**Calculated band gap and surface energy for films with (110) faces that contain phosphorus**

Listed below are the band gap and surface energy of 7 films with (110) faces that contain phosphorus. All values were calculated with PBE using ABINIT 10.8.3.

\begin{tabular}{lrrrr}
\hline
crystal & crystal structure & film & band gap (eV) & surface energy (J/m²) \\
\hline
BP(110) & zinc blende & 8.0 Å & 0.6 & 1.97 \\
LiPN2(110) & I-42d & 8.1 Å & 2.9 & 1.85 \\
ScP(110) & rock salt & 11.3 Å & 0.0 & 1.53 \\
AlB2P3(110) & Cmc2\_1 & 10.3 Å & 1.0 & 1.10 \\
AlP(110) & zinc blende & 5.8 Å & 0.4 & 0.96 \\
GaP(110) & zinc blende & 7.8 Å & 1.3 & 0.74 \\
InP(110) & zinc blende & 6.3 Å & 0.7 & 0.62 \\
\hline
\end{tabular}

The largest band gap in the table is found for LiPN2(110) (2.9 eV), the smallest for ScP(110) (0.0 eV). Sorting by the surface energy does not bring the band gap into any recognisable order.